### Substitution energy, density of states near the Fermi level and distance to the site's neighbours for a set of point defects in crystals that contain selenium

Below are substitution energy, density of states near the Fermi level and distance to the site's neighbours for 8 point defects in crystals that contain selenium, as obtained from calculations with PBEsol in VASP.

| crystal | crystal structure | defect | substitution energy (eV) | DOS within 0.4 eV of the Fermi level (states/eV per atom) | mean distance to neighbours (Å) |
|---|---|---|---|---|---|
| Cd2SnTeSe2 | P3m1 | S-doped, cell of 24 atoms | 0.01 | 0.13 | 2.8339 |
| Li2Mg3As2Se | P4/mmm | I-doped, cell of 32 atoms | 1.03 | 0.16 | 2.8805 |
| Zr2As3Se | P4mm | Cl-doped, cell of 24 atoms | 0.51 | 0.28 | 2.8687 |
| TiSn2Se6 | – | As-doped, sheet, cell of 27 atoms | 1.40 | 0.30 | 2.6812 |
| Rh3Pb2Se2 | R-3m | S-doped, cell of 28 atoms | -0.32 | 0.48 | 2.2834 |
| TaNb3Se8 | P2/m | Sb-doped, cell of 24 atoms | 2.06 | 0.54 | 2.7898 |
| PdSe2 | Pa-3 | Pt-doped, cell of 24 atoms | 0.17 | 0.57 | 2.5480 |
| CoSe | NiAs type | Sb-doped, cell of 36 atoms | 2.75 | 0.93 | 2.6586 |

I-doped Li2Mg3As2Se has the largest distance to the site's neighbours, at 2.8805 Å. S-doped Rh3Pb2Se2 has the smallest, at 2.2834 Å. Where the distance to the site's neighbours is larger, the density of states near the Fermi level is usually lower. Compared with S-doped Rh3Pb2Se2, Sb-doped CoSe has a larger distance to the site's neighbours (2.6586 Å against 2.2834 Å) but a higher density of states near the Fermi level (0.93 states/eV per atom against 0.48 states/eV per atom), contrary to the tendency. As-doped TiSn2Se6 and Sb-doped CoSe have nearly the same distance to the site's neighbours (2.6812 Å and 2.6586 Å) but clearly different densities of states near the Fermi level (0.30 states/eV per atom and 0.93 states/eV per atom). The defects are neutral, and their energies refer to atoms exchanged with the pure elements.